The following values of band gaps were calculated for 7 crystals of space group R3m that contain sulfur with r2SCAN, using VASP 6.6.1. The calculations used structures previously relaxed with rev-vdW-DF2. The mean atomic mass is not a calculated result but follows from the formula.

| crystal | mean atomic mass (u) | band gap (eV) |
|---|---|---|
| Sc2GeTe2S2 | 69 | 0.00 |
| FeAuSO | 75 | 0.00 |
| HgSnS2 | 96 | 0.68 |
| CdSnS2 | 74 | 0.94 |
| Ge2BiSbS5 | 71 | 0.00 |
| GeBi2Te2S2 | 116 | 0.18 |
| ZnSnS2 | 62 | 1.14 |

Moving down the group in the series ZnSnS2 1.14 eV, CdSnS2 0.94 eV, HgSnS2 0.68 eV, the band gap drops at each step. Within this set, the band gap does not follow the mean atomic mass in any clear way.